## Films that contain niobium: surface energy and mean nearest-neighbour distance

Listed below are 13 films that contain niobium together with their surface energy and mean nearest-neighbour distance, as calculated in UPET at the PET-MAD-S 1.6 level.

| crystal | crystal structure | film | surface energy (J/m²) | mean nearest-neighbour distance (Å) |
|---|---|---|---|---|
| NbVO5(010) | Cm | 3.7 Å | 0.569 | 1.737 |
| TaNbVWO8(010) | Imm2 | 10.2 Å | 1.198 | 1.930 |
| NbMoCN(11-20) | P6_3mc | 4.4 Å | 2.929 | 2.064 |
| TaNbCN(010) | Cm | 6.0 Å | 3.250 | 2.108 |
| Ta2NbC3(001) | Immm | 9.5 Å | 3.604 | 2.166 |
| TiNbAlC(11-20) | P6_3mc | 4.6 Å | 2.727 | 2.220 |
| TiNbInC(11-20) | P-6m2 | 7.9 Å | 2.346 | 2.303 |
| NbS2(001) | I4_1/amd | 9.5 Å | 0.679 | 2.384 |
| TaNb5P6(010) | Imm2 | 10.0 Å | 2.701 | 2.480 |
| TiNbRu2(110) | Heusler | 4.4 Å | 2.267 | 2.530 |
| NbW2Si6(100) | C2/m | 16.0 Å | 2.091 | 2.569 |
| TaNb3Ru4(010) | Cmmm | 5.9 Å | 3.165 | 2.594 |
| TaNbTe8(100) | P422 | 19.9 Å | 0.057 | 2.894 |

Across the table, the mean nearest-neighbour distance does not follow the surface energy in any clear way. The mean nearest-neighbour distance ranges from 1.737 Å for NbVO5(010) up to 2.894 Å for TaNbTe8(100).